Crystals that contain silver: Poisson's ratio and shear modulus

For this table I ran MACE with MACE-MPA-0 on 9 crystals that contain silver and took their Poisson's ratio and shear modulus from the output.

```
crystal           structure  Poisson's ratio  shear modulus (GPa)
TlAgSe2                P3m1            0.400                  8.1
In2CuAg                Pmm2            0.403                  8.3
AlAgS2                I-42d            0.360                 18.2
Ni3CuAg2Sn2              Pm            0.369                 31.1
CoAg3                  R-3m            0.355                 31.8
KLi2Ta2Nb2AgO12          R3            0.302                 33.0
CoAg3            Cu3Au type            0.341                 35.5
Al8NiAgIr2             C222            0.352                 44.1
NiAgIr6               P-6m2            0.346                100.2
```

Of all the crystals here, In2CuAg has the highest Poisson's ratio, 0.403, and KLi2Ta2Nb2AgO12 the lowest Poisson's ratio, 0.302. There is a loose tendency for crystals with a higher Poisson's ratio to have a lower shear modulus. An exception I noticed is Al8NiAgIr2: its Poisson's ratio of 0.352 is above the 0.302 of KLi2Ta2Nb2AgO12, but its shear modulus, 44.1 GPa, is higher than the 33.0 GPa I get for KLi2Ta2Nb2AgO12.